# Change in volume per atom, substitution energy and distance to the site's neighbours of point defects in crystals that contain lithium

Calculations with PET-OMat-S+D3(BJ) in UPET were carried out for 9 point defects in crystals that contain lithium, and the resulting change in volume per atom, substitution energy and distance to the site's neighbours are collected in the table.

```
crystal	crystal structure	defect	change in volume (%)	substitution energy (eV)	mean distance to neighbours (Å)
Li3PSeS3	Cm	Br-doped, cell of 64 atoms	0.174	-0.415	2.55
LiZnP	half-Heusler	Mg-doped, cell of 48 atoms	1.027	0.913	2.48
LiTaO3	R3c	Cd-doped, cell of 40 atoms	2.588	3.309	2.33
Li2AlInS4	I-4	Ga-doped, cell of 32 atoms	-1.616	-0.309	2.30
LiAlO2	P4_12_12	Na-doped, cell of 32 atoms	2.850	1.029	2.19
RbLi2H3	P-3m1	Mg-doped, cell of 24 atoms	-0.185	0.608	2.04
Li7TaO6	R3	Zn-doped, cell of 28 atoms	2.842	3.783	2.01
KLiNb2O6	C2	Ti-doped, cell of 30 atoms	-3.750	0.131	1.96
Li2SiO3	Cmc2_1	Ge-doped, cell of 36 atoms	1.490	3.511	1.77
```

Substitution energy and change in volume per atom follow each other loosely: the crystals with a higher substitution energy are mostly those with a larger change in volume per atom. A counterexample is given by Ti-doped KLiNb2O6 and Br-doped Li3PSeS3. Although Ti-doped KLiNb2O6 has the higher substitution energy (0.131 eV against −0.415 eV), a smaller change in volume per atom is obtained for it (−3.750 % against 0.174 %). The highest substitution energy in the table is found for Zn-doped Li7TaO6 (3.783 eV), and the lowest substitution energy for Br-doped Li3PSeS3 (−0.415 eV).

All defects are taken as neutral, with energies given relative to the pure elements as the source and sink of atoms.